**Table of band gap, ionisation energy and surface energy for films with (010) faces that contain antimony**

The table lists the band gap, ionisation energy and surface energy of 9 films with (010) faces that contain antimony. All values were calculated with r2SCAN in VASP.

| crystal | crystal structure | film | band gap (eV) | ionisation energy (eV) | surface energy (J/m²) |
|---|---|---|---|---|---|
| AgSbSe(010) | Pnma | 6.4 Å | 1.0 | 5.11 | 0.3 |
| CdSb(010) | Pbca | 8.3 Å | 1.0 | 4.67 | 0.4 |
| AlIn2Sb2As(010) | Imm2 | 13.2 Å | 0.8 | 4.78 | 0.5 |
| GaIn4Sb3As2(010) | Cm | 6.7 Å | 0.5 | 4.92 | 0.5 |
| AlGaIn2Sb4(010) | Cm | 9.1 Å | 1.0 | 4.86 | 0.5 |
| GaIn2Sb2As(010) | Imm2 | 6.6 Å | 0.2 | 4.76 | 0.5 |
| In5Sb2AsP2(010) | Cm | 6.5 Å | 0.7 | 5.09 | 0.6 |
| Al2Ga3InSb6(010) | Cm | 6.6 Å | 0.3 | 4.93 | 0.6 |
| AlIn2SbAs2(010) | Imm2 | 6.4 Å | 0.2 | 4.86 | 0.6 |

Sorting by surface energy gives no clear order in the ionisation energy. The ionisation energy ranges from 4.67 eV for CdSb(010) to 5.11 eV for AgSbSe(010).